## Table of calculated density and mean nearest-neighbour distance: crystals of space group Amm2

The following table gives the density and mean nearest-neighbour distance of 8 crystals of space group Amm2, as calculated in VASP 6.6.1 with PBEsol.

| crystal | density (g/cm³) | mean nearest-neighbour distance (Å) |
|---|---|---|
| Li2BrCl | 2.8 | 2.5578 |
| MnNi | 8.8 | 2.4595 |
| Ga4AsN3 | 5.9 | 2.0241 |
| Mg3CdTe4 | 4.1 | 2.7783 |
| Cu6BiSbTe8 | 6.5 | 2.5756 |
| MnFeNi5Pt | 10.9 | 2.4679 |
| Zn9Cd | 7.9 | 2.6969 |
| InAuSn | 9.9 | 2.8362 |

Of the crystals in the table, InAuSn has the largest mean nearest-neighbour distance, at 2.8362 Å, and Ga4AsN3 has the smallest, at 2.0241 Å. The mean nearest-neighbour distance does not follow the density in any clear way across this set.